**Crystals of space group I4/mmm that contain scandium: volumes per atom**

Listed are 9 crystals of space group I4/mmm that contain scandium together with their volumes per atom. The numbers come from calculations with PBE, run in the unnamed plane-wave code. Keep in mind that the mean atomic mass is simply worked out from the formula and is not an output of the calculations.

```
crystal	mean atomic mass (u)	volume per atom (Å³)
ScOs3	154	15.42
Sc2Hf	89	23.52
Ba2Sc	107	45.18
ScSi2	34	18.19
ScRe3	151	16.03
Sc2HfN2	59	15.05
Sc3Cu	50	20.75
Li2Sc	20	20.42
Sc2I	72	26.66
```

The largest volume per atom in the table belongs to Ba2Sc, at 45.18 Å³. At the other end, Sc2HfN2 has the smallest volume per atom, at 15.05 Å³. In this table the mean atomic mass and the volume per atom show no clear relation to each other.